Density and mean nearest-neighbour distance of crystals that contain carbon

Each row gives the calculated density and mean nearest-neighbour distance of one of 7 crystals that contain carbon (r2SCAN, the unnamed code).

| crystal | density (g/cm³) | mean nearest-neighbour distance (Å) |
|---|---|---|
| ZrSi7C8 (P3m1) | 3.6 | 1.9074 |
| Si2SnC (R3m) | 4.3 | 2.0870 |
| Ti3CN2 (I4/mmm) | 5.2 | 2.1157 |
| TaCrMoC3 (P3m1) | 9.9 | 2.1551 |
| Nb2CN (Pm) | 8.0 | 2.1856 |
| HfWMoC3 (P3m1) | 12.5 | 2.2009 |
| Nb4Al2CN (P-3m1) | 6.6 | 2.3514 |

Of all entries, HfWMoC3 has the highest density, at 12.5 g/cm³, while ZrSi7C8 has the lowest, at 3.6 g/cm³. Where the mean nearest-neighbour distance is larger, the density tends to be higher too. Nb4Al2CN goes against this: its mean nearest-neighbour distance is larger than that of TaCrMoC3 (2.3514 Å against 2.1551 Å), yet its density is lower (6.6 g/cm³ against 9.9 g/cm³). The mean nearest-neighbour distance hardly separates Nb2CN (2.1856 Å) from HfWMoC3 (2.2009 Å), but the density does: 8.0 g/cm³ against 12.5 g/cm³.

Such calculations cannot tell whether each of these crystals can be made. Some exist only on paper.